# Calculated ionisation energy, surface energy and minimum direct gap of films that contain indium

For 8 films that contain indium, the ionisation energy, surface energy and minimum direct gap given here were obtained from LDA calculations carried out with VASP.

| crystal | crystal structure | film | ionisation energy (eV) | surface energy (J/m²) | minimum direct gap (eV) |
|---|---|---|---|---|---|
| ScInN2(110) | P4/mmm | 11.3 Å | 4.1 | 1.17 | 0.69 |
| Al2In3AsP4(11-20) | R3m | 8.1 Å | 5.6 | 0.78 | 1.51 |
| AlIn3As4(010) | Cm | 6.3 Å | 5.2 | 0.73 | 0.59 |
| InP(10-10) | wurtzite | 7.1 Å | 5.3 | 0.67 | 1.15 |
| In3AsP2(11-20) | P3m1 | 4.2 Å | 5.4 | 0.61 | 1.70 |
| AlIn2Sb3(11-20) | P3m1 | 9.0 Å | 4.9 | 0.54 | 1.07 |
| GaInSbAs(11-20) | P3m1 | 4.2 Å | 5.4 | 0.40 | 1.32 |
| AlInSbN(11-20) | R3m | 3.8 Å | 5.4 | 0.38 | 1.61 |

The minimum direct gap is largest for In3AsP2(11-20), at 1.70 eV, and smallest for AlIn3As4(010), at 0.59 eV. The ionisation energy and the minimum direct gap tend to rise together: where the ionisation energy is higher, the minimum direct gap is mostly larger too. The tendency does not hold for every pair. Al2In3AsP4(11-20) has the higher ionisation energy (5.6 eV against 5.4 eV for In3AsP2(11-20)), yet its minimum direct gap of 1.51 eV is smaller than that of In3AsP2(11-20), at 1.70 eV. A mean minimum direct gap of 1.45 eV is found for the 3 crystals that contain phosphorus, against 1.06 eV for all other entries.